Calculations with r2SCAN, performed in the unnamed code, yield the electron affinity, surface energy and minimum direct gap of the 11 films with (11-20) faces listed below.

```
crystal	crystal structure	film	electron affinity (eV)	surface energy (J/m²)	minimum direct gap (eV)
MgZn2N2(11-20)	P-3m1	6.6 Å	3.568	1.361	1.148
RbGaSbH(11-20)	P3m1	4.4 Å	2.640	0.356	1.530
ScTlS2(11-20)	P6_3/mmc	5.6 Å	3.055	0.686	1.634
BaMg2As2(11-20)	P-3m1	8.9 Å	2.468	0.743	1.710
Mg2Hg2SeS3(11-20)	R3m	10.5 Å	4.357	0.413	1.733
GaAlP2(11-20)	P3m1	7.7 Å	3.813	0.869	2.235
MgS2(11-20)	R-3m	4.0 Å	3.823	0.530	2.287
AlInO3(11-20)	R3c	10.4 Å	4.383	1.520	2.443
LuGaO3(11-20)	R3c	5.4 Å	3.351	1.290	3.235
KBrO3(11-20)	R3m	11.8 Å	2.177	0.195	4.575
BN(11-20)	wurtzite	10.2 Å	2.343	2.388	4.902
```

With respect to the electron affinity, the extremes are AlInO3(11-20) at 4.383 eV and KBrO3(11-20) at 2.177 eV. Within this table, the electron affinity and the surface energy show no clear relation. For Mg2Hg2SeS3(11-20) and AlInO3(11-20), nearly equal values of electron affinity (4.357 eV, 4.383 eV) are accompanied by clearly different values of surface energy (0.413 J/m², 1.520 J/m²).